### Table of band gap on the k-point mesh, volume per atom and maximum atomic spin moment for crystals of four elements

Here are 15 crystals of four elements. The columns show band gap on the k-point mesh, volume per atom and maximum atomic spin moment. These are calculated values. The method is PBE+U, and the program is VASP. Gaps under 0.1 eV are given as zero. The mean atomic mass is not a calculated result. It follows from the formula.

| crystal | structure | gap on the k-point mesh (eV) | volume per atom (Å³) | max. spin moment of an atom (μB) | mean atomic mass (u) |
|---|---|---|---|---|---|
| Li4MnB2O6 | Pnnm | 3.48 | 9.6 | 4.65 | 15.4 |
| Mg3MnSi2O8 | P2_1/c | 3.09 | 11.0 | 4.62 | 22.3 |
| LiFeOF2 | C2/c | 2.72 | 11.3 | 4.36 | 23.4 |
| Ta2Zn2Fe2O9 | C2 | 2.29 | 11.6 | 3.75 | 49.9 |
| SrNiC2O6 | R-3m | 3.42 | 11.8 | 1.82 | 26.6 |
| BaSr3Mn4O12 | P-6m2 | 1.72 | 12.4 | 3.00 | 40.6 |
| KNa3MnO4 | P-1 | 0.81 | 14.6 | 3.11 | 25.2 |
| FePbBiO5 | C2/m | 0.61 | 14.9 | 4.17 | 69.0 |
| Cs2MnW3O12 | R-3m | 1.37 | 15.3 | 3.01 | 59.1 |
| VCuAg6F12 | R-3 | 0.00 | 15.7 | 1.80 | 49.5 |
| CsVNiF6 | Imma | 2.40 | 16.3 | 1.89 | 39.6 |
| Sr2Cr2CdO7 | C2/c | 1.77 | 16.4 | 1.99 | 42.0 |
| BaFeNO5 | Cm | 0.88 | 16.6 | 4.25 | 35.9 |
| Eu2Y4FeCu | Pmc2_1 | 0.00 | 28.9 | 6.80 | 97.4 |
| KNa3EuSn6 | P6_3/mmc | 0.00 | 31.6 | 6.73 | 88.4 |

KNa3EuSn6 has the largest volume per atom in the table, at 31.6 Å³. Li4MnB2O6 has the smallest, at 9.6 Å³. Compare the volume per atom with the band gap on the k-point mesh. Crystals with a larger volume per atom mostly have a smaller band gap on the k-point mesh. This is a tendency, not a rule. CsVNiF6 and KNa3MnO4 break this trend. CsVNiF6 has the larger volume per atom of the two, 16.3 Å³ against 14.6 Å³. Yet its band gap on the k-point mesh is larger: 2.40 eV against 0.81 eV. Group the crystals by whether they contain oxygen. The 11 that do average 13.2 Å³ in volume per atom. The others average 23.1 Å³. CsVNiF6 and BaFeNO5 have nearly the same volume per atom: 16.3 Å³ and 16.6 Å³. Their band gap on the k-point mesh differs clearly: 2.40 eV and 0.88 eV.